Using SIESTA 5.4.2 with BLYP, the minimum direct gap, effective hole mass and effective electron mass were calculated for 6 crystals that contain nitrogen, and the table below gives the values. Before these calculations, all structures were relaxed with r2SCAN. Derived from the formula alone, the mean atomic mass is not a calculated result.

\begin{tabular}{lrrrrr}
\hline
crystal & structure & minimum direct gap (eV) & hole mass (mₑ) & mean atomic mass (u) & electron mass (mₑ) \\
\hline
YAl5N6 & P4/mmm & 0.68 & 0.267 & 26 & 0.2 \\
Sc3Al2GaN6 & Cm & 2.93 & 0.630 & 29 & 0.8 \\
YSc6InN8 & C2/m & 0.49 & 0.398 & 37 & 0.3 \\
Si3N4 & Fd-3m & 3.63 & 0.830 & 20 & 0.4 \\
Ga3In2N5 & R3m & 0.35 & 0.215 & 51 & 0.1 \\
Al5InN6 & P4/mmm & 3.49 & 0.472 & 28 & 0.5 \\
\hline
\end{tabular}

Among these crystals, the largest effective electron mass belongs to Sc3Al2GaN6 (0.8 mₑ) and the smallest effective electron mass to Ga3In2N5 (0.1 mₑ). Where the effective hole mass is larger, the effective electron mass is mostly larger too. Against this trend, Si3N4 has a larger effective hole mass than Sc3Al2GaN6 (0.830 mₑ and 0.630 mₑ), but an effective electron mass that is smaller, 0.4 mₑ as opposed to 0.8 mₑ. Averaged over the 3 crystals that contain aluminium, the effective electron mass is 0.5 mₑ. For the remaining crystals the mean is 0.3 mₑ.